# A comparison of minimum optical phonon frequency and band gap in crystals that contain zinc

Listed below are the minimum optical phonon frequency and band gap of 19 crystals that contain zinc, as obtained from calculations at the PBEsol level with Quantum ESPRESSO 7.5.

| crystal | structure | min. optical phonon at Γ (cm⁻¹) | band gap (eV) |
|---|---|---|---|
| ZnBeS2 | P3m1 | 108 | 2.942 |
| Zn2SiO4 | I-42d | 100 | 2.742 |
| MgZn2S3 | P3m1 | 35 | 2.263 |
| ZnSiN2 | R-3m | 96 | 2.235 |
| Zn3SeS2 | I-4m2 | 71 | 1.704 |
| CaZn2SeS2 | P3m1 | 25 | 1.574 |
| ZnBeTe2 | P-4m2 | 72 | 1.543 |
| CaZn3O4 | P-43m | 131 | 1.471 |
| TiZnN2 | P3m1 | 75 | 1.032 |
| Mg5ZnSe6 | C2/m | 58 | 0.979 |
| Zn4TeSe2S | Pmm2 | 52 | 0.903 |
| LiZnSb | half-Heusler | 156 | 0.802 |
| LiZnAgS2 | I-4m2 | −57 | 0.487 |
| CsZnSb | P-6m2 | 55 | 0.470 |
| ZnPbS2 | Pmmn | −142 | 0.301 |
| ZnPt | WC type | 121 | 0.000 |
| ZnCdHg2Te4 | P-42m | 19 | 0.000 |
| VZn2BAs4 | I-4 | 53 | 0.000 |
| ZnCoRuGe | F-43m | 177 | 0.000 |

No consistent tendency in the minimum optical phonon frequency can be read from the band gap for this set of crystals. The 7 crystals that contain sulfur have a mean minimum optical phonon frequency of 13 cm⁻¹, compared with 93 cm⁻¹ for the remaining ones. A negative frequency in the phonon table should be read as an imaginary frequency. It signifies that the structure is unstable in this form.